# Computed effective hole mass and effective electron mass in crystals of three elements

Here we consider 10 crystals of three elements and report their effective hole mass and effective electron mass, which were calculated at the r2SCAN level with GPAW. The crystal structures entering these calculations had been relaxed with PBE+D3(BJ) in a prior step. The column for mean atomic mass is derived from the chemical formula rather than from the calculations.

| crystal | structure | mean atomic mass (u) | hole mass (mₑ) | electron mass (mₑ) |
|---|---|---|---|---|
| Ga2TeSe | P3m1 | 86.50 | 0.195 | 0.1 |
| GaInSe2 | R3m | 85.62 | 0.201 | 0.1 |
| GaInSe2 | Cm | 85.62 | 0.213 | 0.1 |
| In2SeS | P-6m2 | 85.17 | 0.244 | 0.1 |
| YIO | P4/nmm | 77.27 | 0.657 | 1.6 |
| WSeS | P-6m2 | 98.29 | 0.667 | 0.4 |
| WSeS | P6_3mc | 98.29 | 0.673 | 0.5 |
| MoSeS | P6_3mc | 68.99 | 0.762 | 0.5 |
| MoTeSe | P6_3mc | 100.84 | 1.013 | 0.5 |
| Mo2TeSe3 | P3m1 | 92.74 | 1.072 | 0.5 |

On the whole, the effective hole mass is larger where the effective electron mass is larger, although the trend is not strict. Not every pair follows this pattern. Although YIO has a larger effective electron mass than MoSeS, 1.6 mₑ versus 0.5 mₑ, its effective hole mass of 0.657 mₑ is smaller than that of MoSeS, which is 0.762 mₑ. The largest effective hole mass in the table belongs to Mo2TeSe3 (1.072 mₑ), and the smallest to Ga2TeSe (0.195 mₑ).